The table below gives bulk modulus, minimum optical phonon frequency and Young's modulus for 17 crystals that contain silicon. All values were obtained from MACE-MPA-0 calculations carried out in MACE 0.3.16.

```
crystal          structure  bulk modulus (GPa)  min. optical phonon at Γ (cm⁻¹)  Young's modulus (GPa)
ZnSiSbP         I2_12_12_1               65.25                               68                   67.4
CoNi2Ru2Si10           R3m              161.05                               45                   71.6
CoPdIr2Si8            R-3m              166.46                               42                   88.4
NiPdSi2               P2_1              161.68                               87                  111.9
Pd5PtSi3              Amm2              183.07                               43                  139.3
Ni3PdSi4              Amm2              166.29                              113                  166.0
NiPd4Pt3Si8             Pm              158.82                               55                  170.7
ZnPt5Si             P4/mmm              194.11                               58                  177.0
NbNiSi        half-Heusler              176.41                              210                  185.9
LuSiO                 R-3m              136.28                               97                  200.3
HfNbSiGeO8           I-4m2              204.96                              135                  218.8
HfIr2MoSi2          Pmn2_1              239.71                               76                  245.9
Zr2HfSiO8             Cmm2              205.05                               44                  263.7
Ta3MoSi2              Fmm2              258.15                               86                  286.7
Lu2Si2O7             Fd-3m              224.03                               33                  305.0
Nb2Mo2Si5Ge3          Amm2              185.78                              100                  318.6
WMoSi2Ge2             P4mm              203.22                              112                  359.9
```

The Young's modulus and the bulk modulus broadly rise together: a higher Young's modulus usually goes with a higher bulk modulus. An example that departs from the trend is LuSiO. Its Young's modulus of 200.3 GPa lies above the 88.4 GPa of CoPdIr2Si8, yet its bulk modulus is lower: 136.28 GPa against 166.46 GPa.

Nb2Mo2Si5Ge3 and HfIr2MoSi2 also depart from the trend. Although Nb2Mo2Si5Ge3 has the higher Young's modulus of the two, 318.6 GPa compared with 245.9 GPa, its bulk modulus is lower, 185.78 GPa against 239.71 GPa. Among these crystals, Ta3MoSi2 has the highest bulk modulus, 258.15 GPa, and ZnSiSbP the lowest, 65.25 GPa.